## Density, mean nearest-neighbour distance and formation energy of crystals that contain iridium: calculated values

For 12 crystals that contain iridium, the density, mean nearest-neighbour distance and formation energy were calculated with r2SCAN, using the unnamed code. The results are collected in the following table. The column with the mean atomic mass did not come from the calculations but from the formulas.

| crystal | density (g/cm³) | mean nearest-neighbour distance (Å) | mean atomic mass (u) | formation energy (eV/atom) |
|---|---|---|---|---|
| Sc2PtIr (P4/mmm) | 11.565 | 2.809 | 119.3 | -1.23 |
| IrWO4 (Cmmm) | 11.053 | 1.966 | 73.3 | -1.53 |
| Ir2W (cubic Laves) | 20.501 | 2.680 | 189.4 | 0.34 |
| Ti4CoNi2IrSi4 (Pm) | 6.984 | 2.400 | 56.0 | -0.88 |
| TaIr5 (C2/m) | 21.522 | 2.729 | 190.3 | -0.39 |
| Ca2Ir2O5 (Pbam) | 8.632 | 2.056 | 60.5 | -1.75 |
| Al4CoIr2 (R-3m) | 9.168 | 2.503 | 78.8 | -0.79 |
| TiIrRuGe (P4mm) | 11.943 | 2.629 | 103.4 | -0.52 |
| PtRhIr2 (P4/mmm) | 19.284 | 2.639 | 170.6 | 0.25 |
| LaIr3Si2 (P6/mmm) | 12.715 | 2.583 | 128.6 | -1.01 |
| PtIrRu3Si5 (P4mm) | 10.652 | 2.539 | 83.1 | -0.45 |
| TiZnIr2 (Heusler) | 14.703 | 2.633 | 124.4 | -0.80 |

Where the mean atomic mass was higher, the density was mostly higher too. One exception was Sc2PtIr: its mean atomic mass was higher than that of TiIrRuGe (119.3 u against 103.4 u), yet its density, 11.565 g/cm³, was lower than the 11.943 g/cm³ of TiIrRuGe. The heavier atoms of Sc2PtIr did not make it the denser crystal. Its volume per atom was 17.1 Å³, while that of TiIrRuGe was 14.4 Å³, and this difference in volume more than made up for the difference in mass.